Below are 16 crystals that contain oxygen. Their band gaps were computed at the LDA level with VASP 6.6.1. Before these calculations, all structures had been relaxed with PBE. One column is not a calculated result. The mean atomic mass follows from the formula of each crystal.

```
crystal,mean atomic mass (u),band gap (eV)
HfO2 (Pca2_1),70.16,4.107
ScBO3 (R-3c),20.75,4.037
La2ScAlO6 (P4/mmm),44.58,2.824
Al4Bi2O9 (Pbam),44.66,2.697
K4NbSbO6 (P3),38.92,2.664
Nb2O5 (Pbam),37.97,2.401
TaNbO5 (Immm),50.55,1.723
WSiO5 (I4mm),41.70,1.504
GaInBi2O6 (P-6m2),69.85,1.241
BaSrCa2Nb4O12 (I4mm),43.44,0.000
Ba2VBiO6 (P4/mmm),63.06,0.000
Ti3NbO8 (C2/m),30.37,0.000
Hf2CO (R-3m),96.25,0.000
La2AlBiO6 (P4/mmm),60.98,0.000
TaNbO4 (Cmmm),56.31,0.000
TiNbO4 (Cmmm),34.13,0.000
```

Take HfO2 (band gap 4.107 eV) and ScBO3 (band gap 4.037 eV). These values are close. The mean atomic masses, 70.16 u and 20.75 u, are not. Now we compare the band gap with the mean atomic mass. In this table, no clear relation between them can be seen.